## Table of band gap and formation energy for crystals of space group R3 that contain oxygen

In VASP, we ran PBE calculations on 13 crystals of space group R3 that contain oxygen. The table holds the resulting band gap and formation energy. Band gaps calculated with PBE are usually smaller than measured ones. Calculations of this kind do not tell us whether all of these crystals can be made. Some of them exist only on paper.

| crystal | band gap (eV) | formation energy (eV/atom) |
|---|---|---|
| MgSO | 2.10 | -1.419 |
| YTi3O6 | 0.00 | -2.995 |
| LaTi2SbO6 | 0.00 | -2.602 |
| SrFeSnAsO6 | 0.78 | -1.624 |
| Co3PO4F3 | 0.34 | -1.456 |
| LaFe2SbO6 | 0.00 | -1.784 |
| LiTa2CuO6 | 1.14 | -2.372 |
| BaScAlB2O7 | 4.53 | -2.923 |
| Cr2BiPO6 | 0.42 | -1.554 |
| GdGa3O6 | 2.43 | -2.171 |
| TiV2RuO6 | 0.00 | -2.105 |
| Fe3TeO6 | 0.00 | -1.068 |
| VAl2BiO6 | 0.00 | -2.247 |

The formation energy does not follow the band gap in any clear way here.